## Calculated minimum optical phonon frequency, bulk modulus and volume per atom of crystals that contain chlorine

Calculations with SevenNet-l3i5+D3(BJ) in SevenNet gave the minimum optical phonon frequency, bulk modulus and volume per atom shown here for 11 crystals that contain chlorine. The mean atomic mass is not a calculated result. It follows from the chemical formula.

```
crystal     structure  min. optical phonon at Γ (cm⁻¹)  mean atomic mass (u)  bulk modulus (GPa)  volume per atom (Å³)
ScBe2N2Cl       P-6m2                             81.0                    21                 175                10.118
Mg2PCl            R3m                             66.8                    29                  53                23.879
Na3Ag2Cl5        C2/m                             44.4                    46                  35                21.529
Zn2PCl           P3m1                             59.8                    49                  34                22.529
Bi2PICl2       Pmn2_1                             26.4                   108                  23                30.700
Rb3Cr2Cl9    P6_3/mmc                             23.3                    49                  15                26.643
S3Cl2          P2_1/c                             41.5                    33                  15                22.873
Se3Cl2         P2_1/c                             24.5                    62                  14                24.827
Cs2PbI3Cl3        R3m                             12.4                   107                  13                38.514
Cs2SnI3Cl3        R3m                             13.1                    97                  12                38.389
ScNbCl8            P2                             42.6                    42                  11                26.609
```

ScNbCl8 has the lowest bulk modulus in the table, at 11 GPa. The highest bulk modulus, 175 GPa, is found for ScBe2N2Cl. The table shows a tendency for the bulk modulus to be higher in crystals whose minimum optical phonon frequency is higher. Against the trend, ScNbCl8, although its minimum optical phonon frequency (42.6 cm⁻¹) is higher than that of Rb3Cr2Cl9 (23.3 cm⁻¹), has a bulk modulus of 11 GPa, which is lower than the 15 GPa of Rb3Cr2Cl9.